### Results for crystals that contain chlorine: density, volume per atom and formation energy

The table below lists the density, volume per atom and formation energy of 12 crystals that contain chlorine, calculated with PBEsol in VASP. The mean atomic mass in the table is not a calculated result but follows directly from the chemical formula.

```
crystal                 mean atomic mass (u)  density (g/cm³)  volume per atom (Å³)  formation energy (eV/atom)
Cs2SnPbBr2Cl4 (I4/mmm)                  89.3             4.11                  36.1                      -1.467
Cs2Sn2BrCl5 (I4/mmm)                    76.0             3.69                  34.2                      -1.464
CsKPdCl4 (Imma)                         60.0             3.08                  32.4                      -1.431
K4IBr2Cl (I4/mmm)                       59.8             3.14                  31.6                      -1.752
Cs2CdSnCl6 (P4/mmm)                     71.0             3.79                  31.1                      -1.498
ZrTaCl6 (Fm-3m)                         60.6             3.48                  28.9                      -1.324
TiNbCl6 (Fm-3m)                         44.2             2.72                  27.0                      -1.312
Pb2NCl (P-4m2)                         116.0             7.53                  25.6                       0.054
KNaWCl6 (F-43m)                         51.0             3.46                  24.5                      -1.273
CdBiS2Cl (Pnma)                         84.2             6.02                  23.2                      -0.670
Ag5Br2Cl3 (Immm)                        80.6             6.30                  21.2                      -0.401
LiMnCl3 (R-3)                           33.6             2.83                  19.8                      -1.373
```

Of all entries, Pb2NCl shows the highest formation energy and K4IBr2Cl the lowest, with values of 0.054 eV/atom and -1.752 eV/atom. The formation energy and the volume per atom tend to move in opposite directions: where the formation energy is higher, the volume per atom is mostly smaller. The comparison of Pb2NCl with LiMnCl3 departs from the trend: the formation energy is 0.054 eV/atom for Pb2NCl and -1.373 eV/atom for LiMnCl3, but the volume per atom is 25.6 Å³ and 19.8 Å³, so Pb2NCl has the larger value. Not all of these crystals are necessarily accessible in practice. The calculations do not address this, and some exist only on paper.